# Calculated net spin moment per atom, formation energy and volume per atom for crystals of space group P4/mmm

This table collects calculated net spin moment per atom, formation energy and volume per atom for 10 crystals of space group P4/mmm. The method throughout is PBE, and the program is VASP 6.6.1.

| crystal | net moment per atom (μB) | formation energy (eV/atom) | volume per atom (Å³) |
|---|---|---|---|
| Y2CrSn8 | 0.000 | -0.247 | 25.4 |
| La2In6FeSn2 | 0.000 | -0.348 | 25.7 |
| MnZnPb2O4 | 0.000 | -1.069 | 15.7 |
| CeGa6Pd | 0.084 | -0.476 | 19.1 |
| TaFePb2O6 | 0.415 | -1.767 | 13.1 |
| Cr3Al4Ni9 | 0.678 | -0.290 | 11.9 |
| FeCo6Ni7 | 1.263 | 0.116 | 11.2 |
| Mn2FePt | 1.781 | -0.091 | 13.0 |
| Mn5Co3Pt2 | 2.039 | -0.141 | 12.9 |
| Fe5Co4Pt | 2.121 | -0.076 | 12.0 |

The net spin moment per atom and the formation energy tend to go together here. Where the net spin moment per atom is larger, the formation energy is mostly higher as well. TaFePb2O6 and Y2CrSn8 show an exception. The net spin moment per atom is larger for TaFePb2O6 (0.415 μB, against 0.000 μB for Y2CrSn8), yet the formation energy of TaFePb2O6 is lower: -1.767 eV/atom against -0.247 eV/atom. Mn5Co3Pt2 and FeCo6Ni7 likewise go against the tendency. Of the two, Mn5Co3Pt2 has the larger net spin moment per atom (2.039 μB, compared with 1.263 μB for FeCo6Ni7), and still its formation energy of -0.141 eV/atom is lower than the 0.116 eV/atom of FeCo6Ni7.

Volumes from PBE are usually a little larger than measured ones, which makes the densities slightly too low.